Calculations with SevenNet-0 in SevenNet provided the mean nearest-neighbour distance, density and formation energy of the 15 crystals that contain nitrogen in the table.

\begin{tabular}{lrrr}
\hline
crystal & mean nearest-neighbour distance (Å) & density (g/cm³) & formation energy (eV/atom) \\
\hline
TmN (rock salt) & 2.408 & 10.881 & -1.870 \\
In4SbN3 (Pmm2) & 2.295 & 6.521 & 0.194 \\
NbWCN (P3m1) & 2.227 & 11.436 & -0.237 \\
HfTa2N3 (P-3m1) & 2.196 & 14.516 & -1.224 \\
In4N3F3 (C2) & 2.184 & 6.403 & -0.829 \\
Ti2NbN3 (C2/m) & 2.134 & 6.324 & -1.512 \\
VWN2 (P-6m2) & 2.133 & 11.409 & -0.673 \\
HfW3N4 (Cmmm) & 2.104 & 15.494 & -0.436 \\
CdCo3N (Pm-3m) & 2.084 & 8.829 & -0.003 \\
GaInN2 (P3m1) & 2.018 & 6.364 & -0.157 \\
ScAl4BN6 (P3m1) & 1.829 & 3.281 & -1.235 \\
ZrSi5N8 (Pm) & 1.763 & 3.467 & -1.062 \\
Si3Ge3N8 (Cc) & 1.762 & 4.213 & -0.623 \\
CsKBrNO8 (I-4m2) & 1.762 & 3.030 & -0.391 \\
AlAsN2O (Cc) & 1.755 & 3.418 & -0.881 \\
\hline
\end{tabular}

Sorting the crystals by density does not produce any clear ordering in formation energy. For In4SbN3 and In4N3F3, the density differs only slightly (6.521 g/cm³ against 6.403 g/cm³), whereas the formation energy differs considerably (0.194 eV/atom against -0.829 eV/atom). With 0.194 eV/atom, the formation energy of In4SbN3 is the highest in the set. With -1.870 eV/atom, that of TmN is the lowest.